Crystals of three elements, calculated net spin moments per atom

For 7 crystals of three elements we calculated the net spin moments per atom with HSEsol in the unnamed code. The values are set out in the following table. All structures were first relaxed at the PBE level. The mean atomic mass column comes from the formula alone and involves no calculation.

| crystal | structure | mean atomic mass (u) | net moment per atom (μB) |
|---|---|---|---|
| Eu2TeS | P4/mmm | 116 | 3.500 |
| LaGd3O6 | P3m1 | 71 | 2.100 |
| VInO3 | R32 | 43 | 0.400 |
| RuPbO3 | Imma | 71 | 0.400 |
| VWO4 | P-42_1m | 50 | 0.167 |
| AlNi2O4 | I4_1/amd | 30 | 0.000 |
| Zn2NiO3 | P-3m1 | 40 | 0.000 |

On the whole, crystals with a larger net spin moment per atom also have a higher mean atomic mass. This does not hold for every pair. VInO3 has the larger net spin moment per atom (0.400 μB against 0.167 μB for VWO4), yet its mean atomic mass is lower: 43 u against 50 u.